Elastic constant C44, bulk modulus, shear modulus and minimum optical phonon frequency: crystals that contain palladium

This table holds calculated elastic constant C44, bulk modulus, shear modulus and minimum optical phonon frequency for 6 crystals that contain palladium. The method is vdW-DF-cx, and the program is SIESTA 5.4.2.

\begin{tabular}{lrrrr}
\hline
crystal & C44 (GPa) & bulk modulus (GPa) & shear modulus (GPa) & min. optical phonon at Γ (cm⁻¹) \\
\hline
LiTiAlPd (F-43m) & 111.25 & 121.37 & 75.05 & 207.4 \\
LiHfAlPd (F-43m) & 104.65 & 124.52 & 71.54 & 165.7 \\
LiMgPdSn (F-43m) & 63.96 & 75.04 & 38.47 & 125.3 \\
ScPdP (half-Heusler) & 61.49 & 128.90 & 41.90 & 228.1 \\
ScPdAs (half-Heusler) & 55.15 & 110.37 & 39.18 & 189.9 \\
LiZrAlPd (F-43m) & 98.82 & 121.51 & 71.06 & 190.3 \\
\hline
\end{tabular}

Crystals with a higher elastic constant C44 mostly have a higher shear modulus too. ScPdP and LiMgPdSn are one counterexample. The elastic constant C44 of LiMgPdSn (63.96 GPa) is higher than that of ScPdP (61.49 GPa), but the shear modulus of LiMgPdSn (38.47 GPa) is lower than that of ScPdP (41.90 GPa).

The elastic constant C44 ranges from 55.15 GPa for ScPdAs up to 111.25 GPa for LiTiAlPd. Split the table: 3 crystals contain aluminium. Their mean elastic constant C44 is 104.91 GPa, against 60.20 GPa for the rest.